**Computed density of states near the Fermi level and mean nearest-neighbour distance for a set of crystals of space group I4/mcm**

Calculated values of density of states near the Fermi level and mean nearest-neighbour distance are given for 13 crystals of space group I4/mcm. All calculations were carried out in GPAW 26.7.0 at the PBEsol level.

```
crystal  DOS within 0.2 eV of the Fermi level (states/eV per atom)  mean nearest-neighbour distance (Å)
AgAu2                                                          0.3                                 2.70
Al2Cu                                                          0.3                                 2.51
AuPb2                                                          0.4                                 3.01
Pd2B                                                           0.4                                 2.32
Mg2Ge                                                          0.4                                 2.84
PdPb2                                                          0.5                                 2.94
FeSn2                                                          0.5                                 2.71
SrRuO3                                                         0.5                                 2.08
Mo2Si                                                          0.8                                 2.51
Hf2Ga                                                          0.9                                 2.77
Co2B                                                           1.1                                 2.11
Co2Cu                                                          1.1                                 2.23
Hf2Rh                                                          1.4                                 2.76
```

No clear relation between mean nearest-neighbour distance and density of states near the Fermi level is apparent in this table.